Table contents: change in volume per atom and distance to the site's neighbours of 8 point defects in crystals that contain arsenic, from PBEsol calculations performed with VASP 6.6.1.

| crystal | crystal structure | defect | change in volume (%) | mean distance to neighbours (Å) |
|---|---|---|---|---|
| Ga3In3Sb2As4 | P3m1 | Te-doped, cell of 36 atoms | 0.850 | 2.739 |
| Al3Ga2Sb2As3 | R3m | Ge-doped, cell of 30 atoms | 0.633 | 2.552 |
| GaInAsP | P3m1 | Si-doped, cell of 36 atoms | 0.180 | 2.413 |
| TaNbAs2 | Imm2 | 20% Ti, +0.5% biaxial strain in the (001) plane | −0.145 | 2.586 |
| GaAl3As4 | R3m | 8.33% Si | −0.205 | 2.425 |
| GaIn2As3 | P3m1 | Si-doped, cell of 36 atoms | −0.377 | 2.538 |
| Ga4In2As5P | Pmm2 | Zn-doped, cell of 24 atoms | −0.408 | 2.413 |
| Rb2Ca2SbAs | P4mm | Eu-doped, +1.5% biaxial strain in the (001) plane, cell of 24 atoms | −1.583 | 4.065 |

Change in volume per atom and distance to the site's neighbours show no systematic correlation here. The change in volume per atom ranges from −1.583 % for Eu-doped Rb2Ca2SbAs to 0.850 % for Te-doped Ga3In3Sb2As4.